This brief covers 16 crystals of space group Pm-3m. For each, it gives longitudinal speed of sound, Young's modulus, density and elastic constant C44. The values come from PBEsol calculations run in VASP 6.6.1.

```
crystal   longitudinal speed of sound (km/s)  Young's modulus (GPa)  density (g/cm³)  C44 (GPa)
Ca3AsI3                                 3.83                     51            4.117       14.2
GaFe3C                                  7.00                    282            8.046       73.3
ScCo3C                                  7.22                    283            7.297       88.0
ZrHf3N4                                 6.45                    428           12.386      124.1
K3SF                                    4.62                     40            2.240       10.8
YIn3N4                                  6.32                    261            7.762      115.2
Y3InC                                   5.53                    159            5.675       63.9
Ca3AsCl3                                5.33                     67            2.716       19.8
La3TlC                                  3.78                     91            7.641       34.4
Hf3SiN4                                 5.98                    313           11.469       84.6
NdB6                                    7.99                    279            5.017       68.1
Lu3PbC                                  3.96                    167           11.764       62.6
Lu3InP                                  3.91                    114            8.732       27.8
Ta3InC                                  4.02                     25           13.927       10.9
Sc3GaC                                  7.45                    213            4.122       82.2
Ca3AsBr3                                4.43                     60            3.584       17.5
```

The elastic constant C44 spans from 10.8 GPa for K3SF to 124.1 GPa for ZrHf3N4. The trend is positive. A higher Young's modulus usually comes with a higher elastic constant C44. GaFe3C goes against this trend. Its Young's modulus is higher than that of YIn3N4, 282 GPa against 261 GPa. Yet its elastic constant C44 is lower, 73.3 GPa against 115.2 GPa. Take Ca3AsCl3 19.8 GPa, Ca3AsBr3 17.5 GPa, Ca3AsI3 14.2 GPa. Only one element differs, each a row further down the same group. The elastic constant C44 drops at every step. Mean elastic constant C44: 108.0 GPa for the 3 crystals that contain nitrogen, 44.1 GPa for all others.